Calculated bulk modulus and birefringence for crystals that contain oxygen

For 12 crystals that contain oxygen we calculated the bulk modulus and birefringence with PBE in Quantum ESPRESSO 7.5, and the results are gathered in the table below.

| crystal | bulk modulus (GPa) | birefringence, extraordinary less ordinary index |
|---|---|---|
| SiO2 (I4_1/amd) | 222.3 | 0.0167 |
| MgO (rock salt) | 149.4 | 0.0000 |
| HfO2 (fluorite) | 248.6 | 0.0000 |
| ZrSiO4 (F-43m) | 102.9 | 0.0000 |
| ZnO (rock salt) | 167.7 | 0.0000 |
| ZnAl2O4 (spinel) | 189.4 | 0.0000 |
| HfO2 (I4_1/amd) | 180.3 | -0.0225 |
| ScInO3 (P6_3/mmc) | 152.1 | -0.0234 |
| LaClO (P4/nmm) | 67.8 | -0.0622 |
| ZrTiPb2O6 (P4mm) | 70.4 | -0.0823 |
| LaOF (P4/nmm) | 104.3 | -0.0971 |
| LaIO (P4/nmm) | 13.9 | -0.2653 |

The highest bulk modulus in the table belongs to HfO2 (fluorite) (248.6 GPa), and the lowest to LaIO (13.9 GPa). The bulk modulus and the birefringence broadly move together here, with a higher bulk modulus typically paired with a higher birefringence. HfO2 (I4_1/amd) and MgO break the pattern: HfO2 (I4_1/amd) has the higher bulk modulus of the two (180.3 GPa versus 149.4 GPa), and still its birefringence (-0.0225) is lower than that of MgO (0.0000). If we separate out the 3 crystals that contain lanthanum, their mean bulk modulus is 62.0 GPa, against 164.8 GPa for the remainder of the table.